This table lists the mean nearest-neighbour distance and surface energy of 15 films with (11-20) faces, as calculated with MACE-MPA-0 in MACE.

| crystal | crystal structure | film | mean nearest-neighbour distance (Å) | surface energy (J/m²) |
|---|---|---|---|---|
| ZnSiN2(11-20) | P3m1 | 4.6 Å | 1.761 | 1.2 |
| GaCuO2(11-20) | P6_3/mmc | 7.4 Å | 1.878 | 0.9 |
| Al2GaInN4(11-20) | P3m1 | 6.5 Å | 1.890 | 1.5 |
| ScAlO3(11-20) | R3c | 5.0 Å | 1.901 | 1.3 |
| GaAlN2(11-20) | R-3m | 5.9 Å | 1.938 | 1.8 |
| AlInCO(11-20) | P3m1 | 5.1 Å | 1.949 | 1.0 |
| GaInSbN(11-20) | P3m1 | 7.7 Å | 2.160 | 0.2 |
| Al2GaAsP2(11-20) | P3m1 | 7.8 Å | 2.357 | 0.7 |
| MoP(11-20) | WC type | 4.8 Å | 2.420 | 2.3 |
| GaAs(11-20) | wurtzite | 12.0 Å | 2.466 | 0.5 |
| Al4CuRu(11-20) | R-3m | 6.1 Å | 2.482 | 1.1 |
| TaNbP2(11-20) | P-6m2 | 8.3 Å | 2.495 | 2.0 |
| TaP(11-20) | WC type | 6.6 Å | 2.498 | 2.1 |
| AuPt(11-20) | WC type | 7.0 Å | 2.696 | 1.4 |
| AlIn2Sb3(11-20) | P3m1 | 4.5 Å | 2.740 | 0.4 |

There is no clear link between mean nearest-neighbour distance and surface energy among these crystals. Mean nearest-neighbour distance ranges from 1.761 Å for ZnSiN2(11-20) to 2.740 Å for AlIn2Sb3(11-20).